**Lattice parameter a and formation energy in crystals of space group P-3m1 that contain sulfur**

This table covers 9 crystals of space group P-3m1 that contain sulfur. Its columns give the lattice parameter a and formation energy. The numbers come from PBE+D3(BJ) calculations run in Quantum ESPRESSO 7.5.

| crystal | a (Å) | formation energy (eV/atom) |
|---|---|---|
| Bi3Te2S | 4.32 | -0.2299 |
| Li2Ag4S3 | 3.99 | -0.3340 |
| In2SeS2 | 3.97 | -0.3504 |
| In2SeS | 3.95 | -0.5331 |
| Sn2Se3S | 3.80 | -0.3986 |
| GaInS2 | 3.72 | -0.6341 |
| Ga2SeS | 3.68 | -0.6342 |
| Ga2SeS2 | 3.68 | -0.4466 |
| Al2SeS | 3.64 | -0.7803 |

Now compare the formation energy with the lattice parameter a. Crystals with a higher formation energy mostly have a larger lattice parameter a as well. This is a tendency, not a strict rule. The trend has exceptions, and Ga2SeS2 and GaInS2 are one example. Ga2SeS2 has a higher formation energy than GaInS2 (-0.4466 eV/atom versus -0.6341 eV/atom). Still, the lattice parameter a of Ga2SeS2 is smaller (3.68 Å versus 3.72 Å). Let us start with the lattice parameter a. Bi3Te2S has the largest lattice parameter a in the table, at 4.32 Å. Al2SeS has the smallest, at 3.64 Å. Follow the lattice parameter a along Al2SeS 3.64 Å, Ga2SeS 3.68 Å, In2SeS 3.95 Å. It increases each time the changing element moves one row down its group. Take the 3 crystals that contain gallium. Their lattice parameter a averages 3.69 Å. The other crystals average 3.95 Å.